### Notes on crystals that contain tellurium: band gap, mean nearest-neighbour distance and density

The table below covers 10 crystals that contain tellurium. Its columns give the band gap, mean nearest-neighbour distance and density. None of these values was measured. They come from PBE calculations in SIESTA. Unlike the other columns, the mean atomic mass depends only on the formula.

```
crystal,structure,mean atomic mass (u),band gap (eV),mean nearest-neighbour distance (Å),density (g/cm³)
Hg2TeS,R3m,140.21,0.0,2.666,7.33
InTe,CsCl type,121.21,0.0,3.399,6.66
ZnCdHg4Te4S2,P3m1,129.56,0.0,2.725,6.54
MnTe,NiAs type,91.27,0.0,2.896,6.24
YGa3Te4,I422,101.06,0.0,2.962,6.07
InAgTeS,I2_12_12_1,95.59,0.3,2.644,5.23
Zn4Te2SeS,R3m,78.47,0.5,2.488,5.15
BaTe,rock salt,132.47,2.2,3.531,5.00
Mg3CdCu2Te6,Pm,89.83,0.0,2.713,4.71
Zn6TeSeS4,P3m1,60.59,0.3,2.383,4.56
```

Hg2TeS has the highest density in the table, at 7.33 g/cm³. Zn6TeSeS4 has the lowest density, at 4.56 g/cm³. Crystals with a higher mean atomic mass tend to have a higher density as well. BaTe and MnTe break the pattern. BaTe has the higher mean atomic mass, at 132.47 u against 91.27 u. Its density, 5.00 g/cm³, is lower than the 6.24 g/cm³ of MnTe. The less dense crystal here is BaTe, even though its atoms weigh more. They simply take up more room, with 44.03 Å³ per atom instead of the 24.28 Å³ found in MnTe. Density is mass over volume, and the volume wins in this case. A similar mean atomic mass does not mean a similar density. MnTe and Mg3CdCu2Te6 show this: 91.27 u and 89.83 u for the mean atomic mass, but 6.24 g/cm³ and 4.71 g/cm³ for the density.